This table holds calculated longitudinal speed of sound and density for 14 crystals of space group Cmmm that contain oxygen. The method was PBEsol, run in Quantum ESPRESSO.

| crystal | longitudinal speed of sound (km/s) | density (g/cm³) |
|---|---|---|
| TiSiO4 | 10.38 | 4.25 |
| SiGeO4 | 9.56 | 5.28 |
| ScAsO4 | 8.39 | 4.76 |
| ScNbO4 | 8.24 | 4.76 |
| SiGe2SnO8 | 8.18 | 6.02 |
| ZrGeO4 | 7.98 | 5.66 |
| TiGe2SnO8 | 7.94 | 5.89 |
| SiGeSn2O8 | 7.83 | 6.23 |
| Si2SnPbO8 | 7.33 | 6.83 |
| GeSnO4 | 7.32 | 6.55 |
| TiIrO4 | 7.01 | 7.98 |
| RuWO4 | 6.95 | 9.00 |
| HfSnO4 | 6.43 | 8.08 |
| GePbO4 | 5.54 | 8.14 |

The density ranges from 4.25 g/cm³ for TiSiO4 to 9.00 g/cm³ for RuWO4. On the whole, a crystal with a higher density has a lower longitudinal speed of sound. This is a tendency, not a law. SiGeO4 is an exception. Its density is higher than that of ScNbO4 (5.28 g/cm³ against 4.76 g/cm³). Yet its longitudinal speed of sound is higher: 9.56 km/s against 8.24 km/s.